## Table of minimum direct gap, maximum zone-centre phonon frequency without LO shift and formation energy: crystals that contain yttrium

The table below gives the minimum direct gap, maximum zone-centre phonon frequency without LO shift and formation energy of 8 crystals that contain yttrium. All values were calculated with PBE in VASP 6.6.1.

```
crystal	minimum direct gap (eV)	max. phonon at Γ, no LO shift (cm⁻¹)	formation energy (eV/atom)
YSc3In3N7 (I4mm)	0.258	633.93	-0.893
YSc2AlN4 (P4mm)	0.426	655.69	-1.502
LaY4N5 (R-3m)	0.448	529.95	-1.624
YSc2InN4 (I4/mmm)	0.700	520.60	-1.234
YPb2BiO6 (Fm-3m)	1.937	718.60	-1.563
CaY2Se4 (spinel)	2.165	211.98	-1.899
YAlO3 (P6_3/mmc)	3.890	827.70	-3.262
YScO3 (P3m1)	3.912	542.97	-3.467
```

The formation energy ranges from -3.467 eV/atom for YScO3 to -0.893 eV/atom for YSc3In3N7. There is a tendency for the minimum direct gap to be smaller when the formation energy is higher. The tendency does not hold for YSc2InN4 and YSc2AlN4. With -1.234 eV/atom against -1.502 eV/atom, YSc2InN4 has the higher formation energy, but with 0.700 eV against 0.426 eV, its minimum direct gap is larger.